## Crystals that contain magnesium compared by maximum zone-centre phonon frequency without LO shift and heat capacity at 300 K

Calculations with PBEsol in Quantum ESPRESSO provide the maximum zone-centre phonon frequency without LO shift and heat capacity at 300 K of the 13 crystals that contain magnesium shown in the table below.

| crystal | structure | max. phonon at Γ, no LO shift (cm⁻¹) | isobaric heat capacity at 300 K (J/(K·mol of atoms)) |
|---|---|---|---|
| MgZn2O3 | P3m1 | 583 | 19.52 |
| MgS | P4_2/mnm | 364 | 22.00 |
| Mg2HgS3 | P3m1 | 363 | 22.50 |
| MgHgS2 | R3m | 328 | 22.77 |
| MgZnSeS | R3m | 350 | 22.89 |
| Mg2Ge | antifluorite | 253 | 23.57 |
| BaMg2As2 | P-3m1 | 265 | 23.86 |
| MgPd | CsCl type | 251 | 23.94 |
| Na2MgZnAs2 | P-4m2 | 305 | 24.34 |
| KMgSb | P4/nmm | 268 | 24.47 |
| MgZnAg2 | Heusler | 249 | 25.17 |
| MgHg | CsCl type | 165 | 25.50 |
| MgTl | CsCl type | 149 | 25.84 |

The table shows a broad inverse tendency: where the maximum zone-centre phonon frequency without LO shift is higher, the heat capacity at 300 K is usually lower. Na2MgZnAs2 departs from this trend. Its maximum zone-centre phonon frequency without LO shift is higher than that of Mg2Ge (305 cm⁻¹ against 253 cm⁻¹), yet its heat capacity at 300 K is higher (24.34 J/(K·mol of atoms) against 23.57 J/(K·mol of atoms)).